Films that contain gallium: band gap, electron affinity and ionisation energy

Below are LDA results for 19 films that contain gallium. The calculations were run in SIESTA 5.4.2 and give the band gap, electron affinity and ionisation energy of each crystal. The geometries used here come from an earlier relaxation with PBEsol.

```
crystal,crystal structure,film,band gap (eV),electron affinity (eV),ionisation energy (eV)
Ga2O3(100),C2/m,6.0 Å,2.1,5.2,7.4
AlGaO3(11-20),R3c,7.3 Å,2.2,5.1,7.3
Ga2AsP(11-20),R3m,5.9 Å,0.2,5.0,5.3
Ga2InP3(100),I-4m2,5.9 Å,0.2,5.0,5.2
InGaZnO4(11-20),R3m,8.3 Å,1.5,4.9,6.4
GaInO3(0001),R-3,9.4 Å,1.9,4.8,6.8
Ga2SeS(100),Pmn2_1,3.7 Å,1.1,4.7,5.9
AlGa2As3(010),Imm2,18.1 Å,0.9,4.3,5.2
AlGa4InAs6(010),Cm,12.2 Å,0.9,4.3,5.1
GaAlAs2(11-20),R3m,8.0 Å,1.0,4.3,5.3
Ga3In2P5(11-20),R3m,7.9 Å,1.2,4.2,5.4
AlGaAsN(11-20),P3m1,7.0 Å,1.0,4.0,5.0
AlGaInSb3(11-20),P3m1,8.9 Å,0.7,4.0,4.8
AlGa2N3(11-20),P3m1,9.5 Å,2.0,4.0,6.0
LiGaS2(100),Pmn2_1,13.3 Å,2.2,3.9,6.1
Ga4InP5(11-20),R3m,3.9 Å,1.8,3.8,5.6
GaInSbN(11-20),P3m1,3.9 Å,1.4,3.6,5.0
GaCuS2(11-20),P3m1,3.7 Å,2.3,3.6,5.8
ScGaN2(11-20),R3m,5.0 Å,1.2,3.2,4.4
```

The 5 crystals that contain arsenic have a mean band gap of 0.8 eV. For the others, the mean is 1.6 eV. Sorting by band gap roughly sorts the crystals by ionisation energy as well. Where the band gap is larger, the ionisation energy is usually higher. The trend does not hold for ScGaN2(11-20) and Ga2AsP(11-20). ScGaN2(11-20) has a larger band gap than Ga2AsP(11-20) (1.2 eV and 0.2 eV). Its ionisation energy of 4.4 eV is still lower than the 5.3 eV of Ga2AsP(11-20). The tendency also fails for GaCuS2(11-20) compared with GaInO3(0001). The band gap is 2.3 eV for GaCuS2(11-20) and 1.9 eV for GaInO3(0001), so GaCuS2(11-20) has the larger band gap. The ionisation energy is 5.8 eV for GaCuS2(11-20) and 6.8 eV for GaInO3(0001), so that of GaCuS2(11-20) is lower.